Calculated distance to the site's neighbours and change in volume per atom of point defects in crystals that contain titanium

Calculated distance to the site's neighbours and change in volume per atom are given for 9 point defects in crystals that contain titanium, using GFN1-xTB as implemented in tblite 0.8.0.

| crystal | crystal structure | defect | mean distance to neighbours (Å) | change in volume (%) |
|---|---|---|---|---|
| Ti3CN2 | P-3m1 | Zr-doped, cell of 24 atoms | 2.1409 | 0.0 |
| Ti | hcp | 4.17% Mg | 2.9281 | -1.6 |
| HfTi3N4 | R-3m | Bi-doped, cell of 32 atoms | 2.3380 | 1.8 |
| Ti2CN | P4/mmm | Nb-doped, cell of 32 atoms | 2.1812 | -3.4 |
| TiO2 | rutile | 12.5% In, +1.2% biaxial strain in the (001) plane | 2.1520 | 2.5 |
| Ti2N | rutile | 25% V | 2.1272 | -10.5 |
| TiN | rock salt | 6.25% Pd | 2.3287 | -0.6 |
| TiC | rock salt | B-doped, cell of 32 atoms | 2.1806 | 0.7 |
| Ti8C5 | R-3m | 3.12% Zr | 2.2503 | 0.3 |

Across the set, distance to the site's neighbours spans 2.1272 Å (Ti2N with 25% V) to 2.9281 Å (Ti with 4.17% Mg). In this set, change in volume per atom and distance to the site's neighbours appear unrelated.